Using SevenNet 0.13.0 at the SevenNet-0 level, we obtained the formation energy, Debye temperature and elastic constant C44 of 13 crystals of space group P-6m2, as listed below.

| crystal | formation energy (eV/atom) | elastic Debye temperature (K) | C44 (GPa) |
|---|---|---|---|
| AlGaIn2Se6 | -0.501 | 124 | 17.93 |
| Cu5Pt3 | 0.020 | 203 | 23.59 |
| AlGaIn2S6 | -0.616 | 267 | 30.45 |
| Ti4TeSe3 | -0.982 | 335 | 72.44 |
| ZrMo3N4 | -0.605 | 385 | 58.79 |
| Ta3V2N5 | -0.961 | 393 | 24.46 |
| Ta3W2N5 | -0.664 | 426 | 88.25 |
| ZrHf3N4 | -1.742 | 439 | 102.24 |
| TiTaCN | -0.837 | 476 | 47.39 |
| WMo3N4 | -0.393 | 488 | 80.17 |
| V2W3C5 | -0.221 | 489 | 107.01 |
| AlGaIn2O6 | -2.028 | 502 | 86.03 |
| Ti2TaSiC2 | -0.833 | 506 | 105.60 |

There is a clear tendency for the elastic constant C44 to be higher in crystals whose Debye temperature is higher. Exceptions do occur. Ta3V2N5 has a higher Debye temperature than Ti4TeSe3 (393 K against 335 K), yet its elastic constant C44 is lower (24.46 GPa against 72.44 GPa). A steady fall of the Debye temperature is seen when one element is replaced by the next heavier one of its group: AlGaIn2O6 502 K, AlGaIn2S6 267 K, AlGaIn2Se6 124 K. Of all entries, Ti2TaSiC2 has the highest Debye temperature (506 K) and AlGaIn2Se6 the lowest (124 K).